The table lists the ionisation energy, mean nearest-neighbour distance and minimum direct gap of 6 films that contain beryllium, calculated with PBEsol in Quantum ESPRESSO.

```
crystal            crystal structure    film  ionisation energy (eV)  mean nearest-neighbour distance (Å)  minimum direct gap (eV)
BeO(110)                    P4_2/mnm  14.7 Å                    7.19                                1.595                      5.5
Zn2BeS3(11-20)                  P3m1   3.7 Å                    6.38                                2.124                      3.4
ZnBe3Se2S2(11-20)                R3m   9.0 Å                    5.76                                2.133                      2.4
Zn3BeSeS3(11-20)                 R3m   3.8 Å                    6.21                                2.172                      3.1
Be2Cd3TeS4(100)                I-4m2   7.7 Å                    4.44                                2.274                      0.6
BeTe(110)                zinc blende  13.9 Å                    5.22                                2.400                      2.0
```

Of all entries, BeO(110) has the largest minimum direct gap, at 5.5 eV, and Be2Cd3TeS4(100) the smallest minimum direct gap, at 0.6 eV. Ordered by ionisation energy, the crystals appear in exactly the same sequence as when ordered by minimum direct gap.